# Computed volumes per atom across crystals of space group C2/m

We calculate volumes per atom for 7 crystals of space group C2/m with PBE, using VASP, and list them below. The atomic mass column needs no calculation. Each value derives from the formula.

```
crystal,volume per atom (Å³),mean atomic mass (u)
Mg,23.1,24.3
Bi2Te3,36.7,160.2
Be2WN3,8.7,40.6
SrIn2Te2S2,32.7,90.9
MoBr6,33.7,82.2
Sn,27.6,118.7
MoS2,19.5,53.4
```

Of all entries, Be2WN3 shows the smallest volume per atom, 8.7 Å³, and Bi2Te3 the largest volume per atom, 36.7 Å³. Crystals with a higher mean atomic mass tend to have a larger volume per atom as well. Exceptions exist, among them Sn and MoBr6. The mean atomic mass of Sn is higher (118.7 u versus 82.2 u), while its volume per atom is smaller (27.6 Å³ versus 33.7 Å³).